The values in the table are not measured but calculated: volume per atom and minimum direct gap for 18 crystals of space group R3m, obtained with PBE+D3 in CP2K. The mean atomic mass is not a result of the calculations. It follows directly from the chemical formula.

```
crystal      mean atomic mass (u)  volume per atom (Å³)  minimum direct gap (eV)
GaAlSb2                     85.06                  29.8                      0.2
Al5Sb4P                     65.29                  27.8                      0.3
Zn2TeS                      72.60                  24.1                      0.3
Al2In3As4P                  72.91                  26.0                      0.3
GaInO2                      54.14                  15.5                      0.3
AlBAs2                      46.91                  18.5                      0.5
InAlN2                      42.45                  13.2                      0.5
In2O3                       55.53                  14.0                      0.7
HgPbSe2                    141.43                  32.3                      0.8
GaBSbAs                     69.30                  20.9                      0.8
Al5Ga2As5P2                 50.78                  22.5                      1.2
Al3GaAs2P2                  45.31                  21.9                      1.6
Si4PbC5                     37.96                  11.9                      1.7
GaAlP2                      39.66                  20.6                      1.8
CuCNO                       26.39                  12.6                      1.9
Al2AsP                      39.96                  21.9                      2.2
LaCuNCl                     62.98                  23.2                      2.3
Al6GaN7                     23.55                  10.7                      3.3
```

The minimum direct gap ranges from 0.2 eV for GaAlSb2 up to 3.3 eV for Al6GaN7. Here the minimum direct gap and the mean atomic mass tend to move in opposite directions. A case that runs against it is HgPbSe2, whose minimum direct gap of 0.8 eV exceeds the 0.3 eV of GaInO2, while its mean atomic mass of 141.43 u is higher than the value for GaInO2, 54.14 u. Of the crystals in the table, 4 contain nitrogen. Their mean minimum direct gap is 2.0 eV, compared with 0.9 eV for all the others.